Crystals that contain barium: calculated minimum direct gap, mean nearest-neighbour distance and effective electron mass

Here we look at 10 crystals that contain barium. Their minimum direct gap, mean nearest-neighbour distance and effective electron mass, as listed below, are results of calculations with LDA, performed in GPAW.

| crystal | structure | minimum direct gap (eV) | mean nearest-neighbour distance (Å) | electron mass (mₑ) |
|---|---|---|---|---|
| BaCdFeH6 | F-43m | 1.467 | 1.792 | 0.992 |
| BaCaHf2O6 | Amm2 | 3.918 | 2.129 | 0.627 |
| KBaZrNbO6 | F-43m | 2.324 | 2.160 | 0.457 |
| BaSrHf2O6 | P4/mmm | 3.773 | 2.210 | 0.448 |
| BaAgSF | P4/nmm | 1.415 | 2.597 | 0.341 |
| BaSnS2 | P2_1/c | 1.724 | 2.666 | 0.350 |
| BaAgTeF | P4/nmm | 1.534 | 2.716 | 0.247 |
| Ba2SnS3 | P-3m1 | 1.515 | 3.030 | 0.332 |
| BaNaP | P-62m | 0.670 | 3.058 | 0.297 |
| Ba2PCl | R-3m | 0.827 | 3.161 | 0.399 |

- Of the crystals in the table, Ba2PCl has the largest mean nearest-neighbour distance, 3.161 Å, and BaCdFeH6 has the smallest, 1.792 Å.
- The table suggests an inverse connection between effective electron mass and mean nearest-neighbour distance. Crystals with a larger effective electron mass usually show a smaller mean nearest-neighbour distance.
- The trend does not hold for Ba2PCl and BaAgTeF. Although the effective electron mass of Ba2PCl is larger (0.399 mₑ compared with 0.247 mₑ), its mean nearest-neighbour distance of 3.161 Å is larger than the 2.716 Å of BaAgTeF.